## Films with (11-20) faces: electron affinity, band gap and ionisation energy

The table below lists the electron affinity, band gap and ionisation energy of 8 films with (11-20) faces, all calculated with rSCAN in GPAW 26.7.0. The atomic positions and cells were relaxed with r2SCAN first, and the calculations here were run on those structures.

| crystal | crystal structure | film | electron affinity (eV) | band gap (eV) | ionisation energy (eV) |
|---|---|---|---|---|---|
| NaBiF4(11-20) | R-3m | 8.0 Å | 1.91 | 4.80 | 6.705 |
| Si2GeSn(11-20) | P3m1 | 4.1 Å, H-capped | 2.92 | 2.77 | 5.684 |
| GaAlP2(11-20) | P3m1 | 9.6 Å | 3.93 | 2.01 | 5.943 |
| AlAs(11-20) | wurtzite | 14.0 Å | 3.87 | 1.81 | 5.674 |
| Al2PN(11-20) | P3m1 | 8.6 Å | 3.76 | 1.53 | 5.282 |
| In2AsP(11-20) | R3m | 8.4 Å | 4.01 | 1.34 | 5.356 |
| ZnHgTeSe(11-20) | R3m | 6.5 Å | 4.27 | 1.33 | 5.600 |
| SrGaSiH(11-20) | P3m1 | 8.4 Å | 3.38 | 0.70 | 4.088 |

The ionisation energy ranges from 4.088 eV for SrGaSiH(11-20) up to 6.705 eV for NaBiF4(11-20). As a rule, a higher ionisation energy goes along with a larger band gap in this table, though it doesn't hold for every pair. ZnHgTeSe(11-20) doesn't fit that tendency. Its ionisation energy is higher than that of Al2PN(11-20) (5.600 eV against 5.282 eV), yet its band gap is smaller (1.33 eV against 1.53 eV).